### Ionisation energy, electron affinity and minimum direct gap of films that contain arsenic from calculation

In the following table you will find 8 films that contain arsenic together with their ionisation energy, electron affinity and minimum direct gap. All of these numbers were calculated with WC in SIESTA. For the structures themselves I relied on a prior relaxation with PBEsol.

| crystal | crystal structure | film | ionisation energy (eV) | electron affinity (eV) | minimum direct gap (eV) |
|---|---|---|---|---|---|
| NaSrAs(10-10) | P-62m | 6.7 Å | 2.302 | 1.850 | 0.493 |
| InAs(10-10) | wurtzite | 11.2 Å | 4.862 | 4.188 | 0.674 |
| Ga5SbAs4(11-20) | R3m | 8.1 Å | 4.809 | 3.899 | 1.245 |
| CaCd2As2(11-20) | P-3m1 | 6.6 Å | 4.301 | 3.995 | 0.306 |
| MgSiAs2(110) | I-42d | 12.6 Å | 5.169 | 4.197 | 0.990 |
| In2SbAs(110) | – | 9 Å, Sb at the surface | 4.389 | 3.664 | 0.726 |
| In3SbAsP(010) | Cm | 6.5 Å | 4.816 | 4.452 | 0.786 |
| BaCdAsF(100) | P4/nmm | 8.8 Å | 3.407 | 2.235 | 1.172 |

As a tendency, the ionisation energy and the electron affinity rise together in this table. Compare InAs(10-10) with In3SbAsP(010). Although InAs(10-10) has the higher ionisation energy, 4.862 eV against 4.816 eV, its electron affinity of 4.188 eV is smaller than that of In3SbAsP(010), 4.452 eV. The electron affinity ranges from 1.850 eV for NaSrAs(10-10) to 4.452 eV for In3SbAsP(010).